Using VASP with optB88-vdW, we computed the minimum direct gap, density and volume per atom of 14 crystals of two elements, and the table reports the results. The mean atomic mass is given for reference and follows from the formula, not from the calculations.

```
crystal  structure  minimum direct gap (eV)  mean atomic mass (u)  density (g/cm³)  volume per atom (Å³)
MgO       P4_2/mnm                     3.57                 20.15            2.678                  12.5
MgSe      P4_2/mnm                     2.54                 51.64            3.103                  27.6
Li3Sb        Fm-3m                     2.46                 35.65            3.379                  17.5
ZrS2     CdI2 type                     1.48                 51.78            3.764                  22.8
SnS2     CdI2 type                     1.46                 60.94            4.324                  23.4
Ag2S         Pn-3m                     1.57                 82.60            5.176                  26.5
ZrSe2         R-3m                     1.05                 83.06            5.199                  26.5
BTe           R-3m                     2.34                 69.20            5.439                  21.1
Ta2O5       I4/mmm                     1.70                 63.13            5.463                  19.2
HfS2         Fd-3m                     0.60                 80.87            5.898                  22.8
Cu2O         Pn-3m                     0.58                 47.70            5.992                  13.2
SnO2          Pbcn                     1.06                 50.24            6.812                  12.2
PtS       P4_2/mmc                     0.28                113.57            9.881                  19.1
WO2            R3m                     1.45                 71.95           10.308                  11.6
```

Among these crystals, MgO has the largest minimum direct gap, 3.57 eV, and PtS the smallest, 0.28 eV. A higher density is mostly accompanied by a smaller minimum direct gap in this set, though not in every case. Compared with ZrS2, BTe has a higher density (5.439 g/cm³ versus 3.764 g/cm³) but a minimum direct gap that is larger (2.34 eV versus 1.48 eV), contrary to the general tendency. A mean minimum direct gap of 1.08 eV is found for the 5 crystals that contain sulfur, compared with 1.86 eV for the rest.